This table lists the minimum optical phonon frequency, elastic constant C44, elastic constant C11 and elastic constant C13 of 12 crystals that contain calcium, which I calculated with PET-OMAD-S in UPET 0.3.1.

| crystal | min. optical phonon at Γ (cm⁻¹) | C44 (GPa) | C11 (GPa) | C13 (GPa) |
|---|---|---|---|---|
| CaMg10Cd (P6/mmm) | −100.1 | 13 | 52 | 14 |
| CaCrS4 (I4_1/amd) | −45.0 | 7 | 61 | 23 |
| Ca5Bi3 (P6_3/mcm) | 45.4 | 20 | 80 | 16 |
| CaCd2BiAs (P3m1) | 46.9 | 14 | 75 | 27 |
| CaSn2BiAs (P3m1) | 48.0 | 12 | 50 | 23 |
| Ca2AsBr (R-3m) | 65.8 | 17 | 66 | 17 |
| CaMg14Ta (P-6m2) | 69.3 | 19 | 67 | 16 |
| BaCaPd4P4 (I4/mmm) | 70.8 | 36 | 175 | 64 |
| Ca2Mg3Si (R-3m) | 101.9 | 22 | 60 | 22 |
| CaMg2BiP (P3m1) | 102.5 | 35 | 82 | 26 |
| CaIrSi3 (I4mm) | 131.2 | 46 | 128 | 93 |
| CaAl2 (I4/mmm) | 169.2 | 35 | 53 | 41 |

- I see a tendency for crystals with a higher elastic constant C44 to have a higher minimum optical phonon frequency too, with some exceptions.
- Ca5Bi3 has a higher elastic constant C44 than CaSn2BiAs (20 GPa against 12 GPa), yet its minimum optical phonon frequency is lower (45.4 cm⁻¹ against 48.0 cm⁻¹).
- The minimum optical phonon frequency ranges from −100.1 cm⁻¹ for CaMg10Cd up to 169.2 cm⁻¹ for CaAl2.

I write imaginary frequencies with a minus sign. A structure with such a frequency is not stable in the form shown here. Whether each of these crystals can be made is not something these calculations can tell. A few exist only on paper.